For this report I calculated the lattice parameter a and density of 18 crystals of space group P312 that contain oxygen with MACE-MPA-0, using MACE, and the results are collected in the table. I added the mean atomic mass for comparison. It is taken from the formula and is not an output of the calculations.

| crystal | a (Å) | mean atomic mass (u) | density (g/cm³) |
|---|---|---|---|
| Si3GeO8 | 5.14 | 24 | 2.352 |
| ScTiSO6 | 4.79 | 25 | 3.974 |
| MnAsPO6 | 4.73 | 29 | 4.564 |
| AlGaCu2O4 | 5.13 | 36 | 5.495 |
| NbGeAsO6 | 5.18 | 37 | 4.760 |
| LuTiSO6 | 4.84 | 39 | 6.001 |
| Ti3O | 5.13 | 40 | 4.889 |
| SrGeTeO6 | 5.14 | 43 | 5.029 |
| LuTiSeO6 | 5.07 | 44 | 6.113 |
| AlGaIn2O4 | 5.20 | 49 | 6.265 |
| LuTiTeO6 | 5.25 | 50 | 6.509 |
| SrBiAsO6 | 5.29 | 52 | 5.837 |
| CdCu2SnO4 | 5.86 | 53 | 6.022 |
| Zr4Al2CO | 5.68 | 56 | 5.513 |
| PbBiSbO6 | 5.52 | 70 | 7.271 |
| Zr6CO | 5.70 | 72 | 6.397 |
| Ag5SnPbO6 | 5.93 | 74 | 8.073 |
| Hf6CO | 5.60 | 137 | 12.878 |

- I found the largest lattice parameter a for Ag5SnPbO6, at 5.93 Å, while the smallest belongs to MnAsPO6, at 4.73 Å.
- Crystals with a higher mean atomic mass mostly have a larger lattice parameter a as well, though this is a tendency and not a strict rule.
- I noticed at least one case that does not fit. With 39 u, the mean atomic mass of LuTiSO6 is higher than the 24 u of Si3GeO8, but the lattice parameter a of LuTiSO6 is smaller, at 4.84 Å against 5.14 Å.
- LuTiSeO6 and NbGeAsO6 also do not follow the pattern. With 44 u, LuTiSeO6 has the higher mean atomic mass of the two (NbGeAsO6 has 37 u), but its lattice parameter a is smaller: 5.07 Å for LuTiSeO6 and 5.18 Å for NbGeAsO6.
- The crystals LuTiSO6 4.84 Å, LuTiSeO6 5.07 Å, LuTiTeO6 5.25 Å differ only in one element, which moves down a group. Along this series the lattice parameter a increases every time.

Calculations like these do not show whether all of these crystals can actually be made, and some of them exist only on paper.